The table lists the densities of states near the Fermi level of 14 crystals of space group P3m1 that contain gold, which we calculate with PBE in CP2K 2026.2. The crystal structures come from an earlier relaxation with PBEsol. We take the mean atomic mass from the formula, not from the calculations.

```
crystal       DOS within 0.2 eV of the Fermi level (states/eV per atom)  mean atomic mass (u)
InAuSe2                                                           0.191                   117
Cu2Ag2Au3Sn2                                                      0.260                   130
Al2Cu2Ag2Au3                                                      0.278                   110
GaAuSe2                                                           0.300                   106
In4Ag3Au                                                          0.313                   122
Al2Cu2Au3Pd2                                                      0.344                   109
InAu2Pd                                                           0.360                   154
In3NiAu2                                                          0.367                   133
In3CuAu2                                                          0.376                   134
InNi2AuBi                                                         0.378                   128
In4AuPd3                                                          0.416                   122
In3AgAu2                                                          0.428                   141
InNiAu                                                            0.512                   123
In4Ni3Au                                                          0.673                   104
```

In4Ni3Au has the highest density of states near the Fermi level in the table, 0.673 states/eV per atom, and InAuSe2 has the lowest density of states near the Fermi level, 0.191 states/eV per atom. Sorting by density of states near the Fermi level leaves the mean atomic mass without a clear pattern. Averaged over the 4 crystals that contain nickel, the density of states near the Fermi level is 0.483 states/eV per atom, against 0.327 states/eV per atom for the remaining crystals.